Minimum direct gap and volume per atom of crystals of three elements

7 crystals of three elements. Columns: minimum direct gap and volume per atom. Values calculated with LDA, run in SIESTA.

| crystal | minimum direct gap (eV) | volume per atom (Å³) |
|---|---|---|
| SnPbO3 (Amm2) | 2.01 | 13.697 |
| BaTiO3 (P4mm) | 2.05 | 12.346 |
| Al2BN3 (Immm) | 3.72 | 7.242 |
| PbBi6S10 (R-3m) | 0.29 | 24.774 |
| Zn6SeS5 (P3m1) | 1.79 | 19.470 |
| Pb4Te3Se (C2/m) | 0.56 | 31.553 |
| ZrHfS4 (P-4m2) | 0.63 | 19.466 |

Range of volume per atom: from 7.242 Å³ for Al2BN3 to 31.553 Å³ for Pb4Te3Se. Crystals with a larger volume per atom mostly have a smaller minimum direct gap. Counterexample: volume per atom of Zn6SeS5 is larger than that of ZrHfS4 (19.470 Å³, 19.466 Å³), yet the minimum direct gap of Zn6SeS5 is larger (1.79 eV, 0.63 eV). Crystals that contain lead: 3, mean volume per atom 23.341 Å³. All others: mean 14.631 Å³.